The following table gathers the effective hole mass and volume per atom of 8 crystals that contain tellurium. All values come from calculations with rev-vdW-DF2, carried out in VASP 6.6.1.

\begin{tabular}{lrr}
\hline
crystal & hole mass (mₑ) & volume per atom (Å³) \\
\hline
YGeSb3Te7 (P3m1) & 0.1 & 31.96 \\
Bi2TeSe2 (R-3m) & 0.2 & 30.79 \\
GaTe (C2/m) & 0.2 & 30.48 \\
B2Te3 (R-3c) & 0.3 & 26.88 \\
Ge4TeSe3 (Pm) & 0.3 & 24.73 \\
W2Mo2Te7S (Cm) & 3.2 & 24.56 \\
WMo3Te6Se2 (Cm) & 2.0 & 24.27 \\
W3TeS5 (Cm) & 0.8 & 19.42 \\
\hline
\end{tabular}

On the whole, crystals with a larger effective hole mass tend to have a smaller volume per atom, although the trend is not without exceptions. W2Mo2Te7S is one case that doesn't fit. Its effective hole mass of 3.2 mₑ is larger than the 0.8 mₑ of W3TeS5. Its volume per atom of 24.56 Å³ is larger than the 19.42 Å³ of W3TeS5.